All 7 crystals that contain nickel in the table were run through UPET 0.3.1 with PET-OMat-S to obtain their density and longitudinal speed of sound.

```
crystal        structure  density (g/cm³)  longitudinal speed of sound (km/s)
CoNiW2              Pmmm            15.18                               5.019
Ni3PdPt2SiGe2         Pm            11.37                               4.486
Fe2CoNiPd2          Amm2             9.56                               5.146
Al2NiCu           P4/mmm             5.82                               6.030
Al2NiAg              R3m             6.10                               5.061
FeCo2NiB4             Pm             7.31                               7.872
Al4NiCu2Ag          Pmmm             6.06                               5.184
```

There is a general tendency for a higher longitudinal speed of sound to come with a lower density. An exception is FeCo2NiB4 against Al4NiCu2Ag. Its longitudinal speed of sound is higher (7.872 km/s against 5.184 km/s), yet its density is higher (7.31 g/cm³ against 6.06 g/cm³).

The 3 crystals that contain aluminium have a mean density of 5.99 g/cm³, against 10.86 g/cm³ for the rest. Of all entries, CoNiW2 comes out with the highest density (15.18 g/cm³) and Al2NiCu with the lowest density (5.82 g/cm³).